Films that contain nitrogen: mean nearest-neighbour distance, surface energy and band gap

Below are mean nearest-neighbour distance, surface energy and band gap of 7 films that contain nitrogen. None of the values is measured. They were computed in VASP 6.6.1 with PBEsol.

```json
[
  {"crystal": "KSeCN(010)", "crystal structure": "Pbcm", "film": "10.0 Å", "mean nearest-neighbour distance (Å)": 1.751, "surface energy (J/m²)": 0.2, "band gap (eV)": 3.660},
  {"crystal": "AlBN2(11-20)", "crystal structure": "P3m1", "film": "7.1 Å", "mean nearest-neighbour distance (Å)": 1.592, "surface energy (J/m²)": 1.2, "band gap (eV)": 2.469},
  {"crystal": "Sc2AlIn2N5(010)", "crystal structure": "Imm2", "film": "4.5 Å", "mean nearest-neighbour distance (Å)": 2.160, "surface energy (J/m²)": 1.0, "band gap (eV)": 0.994},
  {"crystal": "Sc3In2N5(010)", "crystal structure": "Immm", "film": "6.9 Å", "mean nearest-neighbour distance (Å)": 2.233, "surface energy (J/m²)": 1.1, "band gap (eV)": 0.826},
  {"crystal": "ZrTi5N6(100)", "crystal structure": "C2/m", "film": "19.2 Å", "mean nearest-neighbour distance (Å)": 2.083, "surface energy (J/m²)": 1.8, "band gap (eV)": 0.000},
  {"crystal": "GaN(110)", "crystal structure": "rock salt", "film": "7.5 Å", "mean nearest-neighbour distance (Å)": 2.035, "surface energy (J/m²)": 2.0, "band gap (eV)": 0.000},
  {"crystal": "Hf2SeN2(10-11)", "crystal structure": "P-3m1", "film": "5.6 Å", "mean nearest-neighbour distance (Å)": 2.148, "surface energy (J/m²)": 2.1, "band gap (eV)": 0.000}
]
```

The trend is negative. A higher surface energy usually comes with a smaller band gap. AlBN2(11-20) and Sc2AlIn2N5(010) form an exception. AlBN2(11-20) has a higher surface energy (1.2 J/m² against 1.0 J/m²). Its band gap is larger all the same (2.469 eV against 0.994 eV).